## Results for films with (010) faces: work function, surface energy and mean nearest-neighbour distance

Below are calculated values for 9 films with (010) faces. The table gives the work function, surface energy and mean nearest-neighbour distance, computed with PBEsol in VASP.

```
crystal        crystal structure    film  work function (eV)  surface energy (J/m²)  mean nearest-neighbour distance (Å)
In2BiSb(010)              P2_1/m   9.7 Å                4.09                   0.49                                3.022
AgS(010)                    C2/c   8.5 Å                5.16                   0.79                                2.470
TiIrSi2(010)              P2_1/m   8.0 Å                4.85                   1.56                                2.410
HfTi2CN2(010)               Imm2   6.5 Å                3.07                   1.66                                2.099
Pt2Si(010)                  Pnma   7.3 Å                4.95                   1.80                                2.408
Sc3InN4(010)                C2/m   4.8 Å                3.81                   2.78                                2.176
LiTaO3(010)                 Cmcm  11.3 Å                5.38                   3.14                                1.875
WMo(010)                    Cmme   6.7 Å                4.86                   3.38                                2.658
Ta3CN2(010)                 Amm2   9.0 Å                4.67                   3.81                                2.037
```

Of all crystals in the table, LiTaO3(010) has the largest work function and HfTi2CN2(010) the smallest. The surface energy does not follow the work function in any clear way here. The mean work function is 3.85 eV for the 3 crystals that contain nitrogen, and 4.88 eV for the others.